The table below gives the mean nearest-neighbour distance and surface energy of 9 films with (11-20) faces, calculated with PET-OMat-S in UPET.

```
crystal,crystal structure,film,mean nearest-neighbour distance (Å),surface energy (J/m²)
CdPbTe2(11-20),R-3m,6.7 Å,2.937,0.30
CoCuSi4(11-20),R-3m,7.7 Å,2.323,1.11
ZrTi2WC4(11-20),R-3m,7.8 Å,2.102,2.88
LiPd(11-20),WC type,6.9 Å,2.612,1.09
ScInS2(11-20),P6_3/mmc,3.7 Å,2.599,0.36
CaHfPN(11-20),R3m,7.0 Å,2.245,0.89
TaGe2Sb(11-20),R3m,5.5 Å,2.659,0.69
MnCdTe2(11-20),P-3m1,6.4 Å,2.756,0.26
NiPd2IrSi2(11-20),P3m1,4.0 Å,2.312,1.53
```

The values of surface energy span the interval between MnCdTe2(11-20), with 0.26 J/m², and ZrTi2WC4(11-20), with 2.88 J/m². Where the mean nearest-neighbour distance is larger, the surface energy is generally lower. Compare CoCuSi4(11-20) with CaHfPN(11-20): the mean nearest-neighbour distance is 2.323 Å for CoCuSi4(11-20) and 2.245 Å for CaHfPN(11-20), so larger for CoCuSi4(11-20), whereas the surface energy of CoCuSi4(11-20), 1.11 J/m², is higher than that of CaHfPN(11-20), 0.89 J/m².